### Energy above the bulk, effective electron mass and ionisation energy across a set of single layers

This section collects the energy above the bulk, effective electron mass and ionisation energy of 11 single layers. Every value was obtained from PBE+D3(BJ) calculations carried out in Quantum ESPRESSO.

```
crystal,energy above the bulk (J/m²),electron mass (mₑ),ionisation energy (eV)
CdCl2,0.180,0.5,7.94
MgZnCl4,0.199,0.5,7.92
ZnCdBr4,0.211,0.3,7.06
CdHgBr4,0.203,0.5,6.98
SnS2,0.317,0.4,6.76
LaIO,0.323,0.6,6.54
MgI2,0.217,0.4,6.34
CdI2,0.222,0.5,6.28
In3Se2S,0.312,0.2,6.09
Bi2Sb4Te6Se3,0.441,0.1,5.04
AuI,0.327,1.3,4.87
```

In these crystals, a higher ionisation energy generally goes along with a lower energy above the bulk. A counterexample is provided by SnS2, whose ionisation energy of 6.76 eV is higher than the 6.34 eV of MgI2, while its energy above the bulk of 0.317 J/m² is higher than that of MgI2, which is 0.217 J/m². A further exception is found in LaIO and CdI2. With 6.54 eV, LaIO has a higher ionisation energy than CdI2, which has 6.28 eV, but the energy above the bulk of LaIO, 0.323 J/m², is higher than the 0.222 J/m² of CdI2. For the 4 crystals that contain cadmium, the energy above the bulk averages 0.204 J/m². The remaining entries average 0.305 J/m². At 0.441 J/m², the energy above the bulk of Bi2Sb4Te6Se3 is highest among these crystals, and at 0.180 J/m², that of CdCl2 is lowest.